This table collects density, bulk modulus, transverse speed of sound and longitudinal speed of sound for 10 crystals of space group Cm, all obtained from SevenNet-l3i5 calculations in SevenNet 0.13.0.

| crystal | density (g/cm³) | bulk modulus (GPa) | transverse speed of sound (km/s) | longitudinal speed of sound (km/s) |
|---|---|---|---|---|
| Sc4AlGa3In2N10 | 5.903 | 195.7 | 3.698 | 7.17 |
| Al5CoCu | 4.266 | 110.9 | 3.023 | 6.18 |
| La2ScAlO6 | 4.772 | 112.7 | 3.095 | 6.03 |
| Al3Ga3As2P4 | 3.611 | 73.9 | 3.200 | 5.84 |
| MgZn4HgO6 | 6.064 | 114.7 | 2.226 | 5.05 |
| MnFe2Ni2Pd | 8.611 | 142.3 | 2.261 | 4.83 |
| AlGaIn2S5O | 4.177 | 63.4 | 2.244 | 4.68 |
| Al3Co2Ag2 | 6.508 | 104.0 | 2.001 | 4.62 |
| La4Se3SO4 | 5.945 | 77.0 | 2.337 | 4.50 |
| Ga2Pt3Sn2 | 11.648 | 105.0 | 1.340 | 3.38 |

Of all entries, Ga2Pt3Sn2 has the highest density (11.648 g/cm³). The lowest belongs to Al3Ga3As2P4 (3.611 g/cm³). Sorting by transverse speed of sound shows a tendency: a higher transverse speed of sound is usually paired with a lower density. The tendency does not hold for Sc4AlGa3In2N10 and AlGaIn2S5O. Although Sc4AlGa3In2N10 has the higher transverse speed of sound, 3.698 km/s against 2.244 km/s, its density of 5.903 g/cm³ is higher than the 4.177 g/cm³ of AlGaIn2S5O. The transverse speed of sound of MnFe2Ni2Pd, 2.261 km/s, is close to that of AlGaIn2S5O, 2.244 km/s. Their densities differ clearly: 8.611 g/cm³ against 4.177 g/cm³.